The table below lists the distance to the site's neighbours, change in volume per atom and substitution energy of 10 point defects in crystals that contain aluminium. All values were calculated with MACE-MPA-0 using MACE 0.3.16.

| crystal | crystal structure | defect | mean distance to neighbours (Å) | change in volume (%) | substitution energy (eV) |
|---|---|---|---|---|---|
| InAlN2 | R3m | Pb-doped, cell of 28 atoms | 2.2868 | 4.52 | 3.981 |
| AlNi | CsCl type | Hf-doped, cell of 32 atoms | 2.6881 | 3.81 | 2.425 |
| AlCuO2 | P6_3/mmc | Cd-doped, cell of 32 atoms | 2.0470 | 2.03 | 0.593 |
| Al4P3N | P-43m | Ge-doped, cell of 32 atoms | 2.4492 | 0.67 | 1.806 |
| AlPt3 | Cu3Au type | Au-doped, cell of 32 atoms | 2.8049 | 0.41 | 0.651 |
| Li2AlPd | F-43m | Ge-doped, cell of 32 atoms | 2.6080 | -0.16 | -0.193 |
| Al2GaP3 | Cm | Ge-doped, cell of 24 atoms | 2.3998 | -0.16 | 1.540 |
| Ga3AlAs4 | P-42m | Ge-doped, −1.2% biaxial strain in the (001) plane, cell of 32 atoms | 2.4861 | -0.17 | 0.914 |
| Ba2AlOsO6 | Fm-3m | La-doped, cell of 30 atoms | 2.7418 | -1.25 | -2.131 |
| AlGa2InP4 | P-4m2 | N-doped, cell of 32 atoms | 2.0641 | -3.55 | 0.398 |

If we compare the substitution energy with the change in volume per atom, we see a general tendency for a higher substitution energy to come with a larger change in volume per atom. Ge-doped Al2GaP3 and Cd-doped AlCuO2 are one example that goes against this tendency. Ge-doped Al2GaP3 has the higher substitution energy (1.540 eV against 0.593 eV), but its change in volume per atom is smaller: -0.16 % against 2.03 %. If we take the 3 crystals that contain gallium, their mean change in volume per atom is -1.29 %. For the remaining crystals it is 1.43 %. The change in volume per atom ranges from -3.55 % for N-doped AlGa2InP4 to 4.52 % for Pb-doped InAlN2. The defects are neutral, and their energies refer to atoms exchanged with the pure elements.